The table below gives the change in volume per atom, distance to the site's neighbours and density of states near the Fermi level of 15 point defects in crystals that contain nickel, calculated with PBE in VASP 6.6.1.

| crystal | crystal structure | defect | change in volume (%) | mean distance to neighbours (Å) | DOS within 0.4 eV of the Fermi level (states/eV per atom) |
|---|---|---|---|---|---|
| CoNi3Si8 | Pm-3m | Ge-doped, cell of 24 atoms | 1.2 | 2.39 | 0.2 |
| Al2NiCu | P4/mmm | Zn-doped, cell of 32 atoms | 0.8 | 2.76 | 0.2 |
| NiPtSi2 | Pmn2_1 | 12.5% Pd, −3.6% biaxial strain in the (010) plane | 0.9 | 2.65 | 0.3 |
| NiIrSi2 | Pmm2 | 8.33% Sn | 3.1 | 2.52 | 0.3 |
| NiSi | P2_13 | 6.25% In | 2.5 | 2.60 | 0.4 |
| NiCuAgSn | Pmm2 | 12.5% In | -0.1 | 2.83 | 0.4 |
| LaNiBN | P4/nmm | 25% F | 2.5 | 2.41 | 0.5 |
| AlNi | P4/mmm | 12.5% Fe, −1% biaxial strain in the (001) plane | -0.5 | 2.49 | 0.5 |
| ScNiSi | Pnma | 25% Hf | -0.4 | 2.98 | 0.6 |
| TiNiSi | P4/nmm | 12.5% V | -1.0 | 2.67 | 0.7 |
| TiAlCoNi | P4mm | 25% W | -1.7 | 2.76 | 0.8 |
| FeNiPt2 | P4/mmm | 12.5% Al | 0.4 | 2.70 | 1.1 |
| Zr2Ni | I4/mcm | 25% Pt | 2.8 | 2.79 | 1.2 |
| FeNi4Ru3 | R-3m | 25% Co | 0.2 | 2.59 | 1.4 |
| CoNiRu | P3m1 | 11.1% Au | 1.5 | 2.65 | 1.4 |

Although the distance to the site's neighbours of TiNiSi with 12.5% V (2.67 Å) is close to that of CoNiRu with 11.1% Au (2.65 Å), their densities of states near the Fermi level differ markedly: 0.7 states/eV per atom against 1.4 states/eV per atom. In this table the distance to the site's neighbours and the density of states near the Fermi level vary without any obvious connection to one another. Averaged over the 6 crystals that contain silicon, the density of states near the Fermi level is 0.4 states/eV per atom. For the remaining crystals the average is 0.8 states/eV per atom.